**Calculated band gaps of crystals of space group P31m**

We report here the band gaps of 9 crystals of space group P31m, as calculated at the HSE06@PBE level in GPAW. The crystal structures used in these calculations had previously been relaxed with r2SCAN. The mean atomic mass given in the table is derived from the composition alone and is not a result of the calculations.

| crystal | band gap (eV) | mean atomic mass (u) |
|---|---|---|
| Al3Ga2InN6 | 3.418 | 34.9 |
| Al2Ga3InN6 | 3.352 | 38.5 |
| Al3Ga2InP6 | 2.275 | 43.4 |
| AlGa3In2N6 | 2.396 | 45.8 |
| ZnBe5Cd3Hg3S12 | 1.779 | 59.8 |
| Al3Ga2InAs6 | 1.501 | 65.4 |
| Zn6Cd6TeSe2S9 | 1.900 | 68.4 |
| Zn6Te5Se | 1.942 | 92.4 |
| Cd3Te2S | 1.052 | 104.1 |

At 3.418 eV, the band gap of Al3Ga2InN6 is the largest in the set. The smallest value, 1.052 eV, belongs to Cd3Te2S. Crystals with a higher mean atomic mass generally have a smaller band gap.

This tendency is not without exceptions. Zn6Te5Se has a higher mean atomic mass than ZnBe5Cd3Hg3S12 (92.4 u against 59.8 u), yet its band gap is larger (1.942 eV against 1.779 eV). The band gap diminishes with each step down the group in the series Al3Ga2InN6 3.418 eV, Al3Ga2InP6 2.275 eV, Al3Ga2InAs6 1.501 eV, in which all other elements are kept the same. The mean band gap is 3.055 eV for the 3 crystals that contain nitrogen and 1.741 eV for those that do not. Not all of the crystals listed need be obtainable in practice. Calculations such as these do not address that question, and some of the structures exist only on paper.